**Calculated band gaps of crystals of space group R3 that contain oxygen**

For 15 crystals of space group R3 that contain oxygen, the band gaps were calculated with LDA (VWN), using FLEUR MaX-R8.1, and are given below. Structural relaxation had been done beforehand with PBEsol. The mean atomic mass was obtained from the formula of each crystal, not from the calculations.

```
crystal,band gap (eV),mean atomic mass (u)
TiAl3O6,0.0,22
TiAl2GaO6,0.0,27
MgTi2CdO6,3.0,33
Al2GaInO6,3.1,33
AlGa2InO6,2.6,38
LaYScAlO6,4.5,40
ScAlIn2O6,2.5,40
Na2HfMoO6,1.8,42
ZnCdGe2O6,1.9,42
YGa2InO6,2.4,44
TiFe2BiO6,0.0,46
ZnCdSn2O6,1.2,51
LuGa2InO6,2.4,53
LaFeBi2O6,0.9,71
AlBi3O6,2.2,75
```

A mean band gap of 0.8 eV was found for the 4 crystals that contain titanium, compared with 2.3 eV for the remaining ones. No clear relation between the mean atomic mass and the band gap was seen in this table.